Here are calculated values for 12 crystals of two elements, covering minimum direct gaps, obtained with PBE0@PBE using GPAW 26.7.0. The geometries used here come from an earlier relaxation with PBE+D3(BJ). The mean atomic mass in the table is not a calculated result but follows directly from the formula.

| crystal | mean atomic mass (u) | minimum direct gap (eV) |
|---|---|---|
| SiC3 (Pmm2) | 16.0 | 2.3 |
| TeI (P-1) | 127.2 | 1.8 |
| SnCl4 (P2/c) | 52.1 | 4.4 |
| BeBr2 (Ibam) | 56.3 | 7.4 |
| PtO2 (CdI2 type) | 75.7 | 4.1 |
| BaI2 (CdI2 type) | 130.4 | 5.5 |
| BaI2 (P-62m) | 130.4 | 4.6 |
| Nb2O5 (C2/c) | 38.0 | 5.4 |
| PdBr2 (C2/c) | 88.7 | 3.0 |
| MgCl2 (CdI2 type) | 31.7 | 7.7 |
| InSe (P-6m2) | 96.9 | 1.6 |
| GaS (P-6m2) | 50.9 | 3.1 |

MgCl2 has the largest minimum direct gap in the table at 7.7 eV, while InSe has the smallest at 1.6 eV. In this table the mean atomic mass and the minimum direct gap show no clear relation to each other.